Below are calculated values of the ionisation energy and minimum direct gap for 11 films with (100) faces, obtained with PBEsol+D3(BJ) in GPAW. Each structure was first relaxed with PBE, and these calculations started from the result.

```json
[
  {"crystal": "SiO2(100)", "crystal structure": "–", "film": "8 Å, O at the surface", "ionisation energy (eV)": 8.6, "minimum direct gap (eV)": 4.6},
  {"crystal": "Zn2CdS3(100)", "crystal structure": "I-4m2", "film": "5.9 Å", "ionisation energy (eV)": 5.9, "minimum direct gap (eV)": 2.0},
  {"crystal": "GaInP2(100)", "crystal structure": "Pmn2_1", "film": "6.1 Å", "ionisation energy (eV)": 5.6, "minimum direct gap (eV)": 1.5},
  {"crystal": "Ag2IBr(100)", "crystal structure": "P4/nmm", "film": "8.6 Å", "ionisation energy (eV)": 5.7, "minimum direct gap (eV)": 1.4},
  {"crystal": "Si2SO3(100)", "crystal structure": "–", "film": "8 Å, S at the surface", "ionisation energy (eV)": 4.4, "minimum direct gap (eV)": 1.4},
  {"crystal": "BiSbSe3(100)", "crystal structure": "Pnma", "film": "5.8 Å", "ionisation energy (eV)": 5.3, "minimum direct gap (eV)": 1.2},
  {"crystal": "Al2Ga3As3P2(100)", "crystal structure": "Imm2", "film": "8.0 Å", "ionisation energy (eV)": 5.3, "minimum direct gap (eV)": 1.2},
  {"crystal": "Ga3As2N(100)", "crystal structure": "Imm2", "film": "7.6 Å", "ionisation energy (eV)": 5.3, "minimum direct gap (eV)": 1.2},
  {"crystal": "Al4GaP5(100)", "crystal structure": "I-4", "film": "8.7 Å", "ionisation energy (eV)": 5.6, "minimum direct gap (eV)": 1.0},
  {"crystal": "Te5Se(100)", "crystal structure": "P2", "film": "5.8 Å", "ionisation energy (eV)": 5.2, "minimum direct gap (eV)": 0.7},
  {"crystal": "Al2CO(100)", "crystal structure": "Ima2", "film": "7.9 Å", "ionisation energy (eV)": 4.8, "minimum direct gap (eV)": 0.3}
]
```

On the whole, crystals with a larger minimum direct gap also tend to have a higher ionisation energy, although the trend is not without exceptions. A counterexample is Si2SO3(100), whose minimum direct gap (1.4 eV) is larger than that of Al4GaP5(100) (1.0 eV) but whose ionisation energy (4.4 eV) is lower than the value for Al4GaP5(100) (5.6 eV). The ionisation energy is highest for SiO2(100) (8.6 eV) and lowest for Si2SO3(100) (4.4 eV).